## Computed surface energy, work function and mean nearest-neighbour distance of films that contain titanium

The table below lists the surface energy, work function and mean nearest-neighbour distance of 13 films that contain titanium. All values were calculated with PBE in Quantum ESPRESSO.

```
crystal          crystal structure    film  surface energy (J/m²)  work function (eV)  mean nearest-neighbour distance (Å)
Ti3MoN2(100)                  Imm2   8.3 Å                  1.868               3.557                                2.023
TiCrN2(110)                 P4/mmm   6.3 Å                  1.111               3.428                                2.063
TiN(001)                 rock salt  12.8 Å                  1.227               2.913                                2.076
ZrTi2N3(010)                  Immm   4.4 Å                  1.283               2.620                                2.096
ZrTiN2(11-20)                 R-3m   9.4 Å                  2.466               2.747                                2.101
ZrTiNbN3(010)                 Imm2   6.6 Å                  1.276               2.677                                2.127
Ti2CoNiSi2(100)             Pmn2_1   5.5 Å                  2.502               4.475                                2.377
ZrTiSi4(010)                  Amm2   3.6 Å                  1.928               4.516                                2.434
TiGe2(100)                    Fddd   5.1 Å                  0.912               4.638                                2.446
TiPdGe(10-10)                P-62m   3.8 Å                  1.605               4.540                                2.574
TiRu(110)                CsCl type  13.1 Å                  2.569               4.417                                2.616
TiMo(010)                     Cmmm   7.0 Å                  2.188               4.668                                2.677
TiMo2(010)                    Fmmm  11.4 Å                  2.397               4.506                                2.689
```

Among these crystals the mean nearest-neighbour distance is largest for TiMo2(010) and smallest for Ti3MoN2(100), with values of 2.689 Å and 2.023 Å. As a rule, crystals with a larger work function also have a larger mean nearest-neighbour distance, though the tendency is not strict. One exception is Ti3MoN2(100). Its work function is larger than that of ZrTiNbN3(010) (3.557 eV against 2.677 eV), yet its mean nearest-neighbour distance is smaller (2.023 Å against 2.127 Å).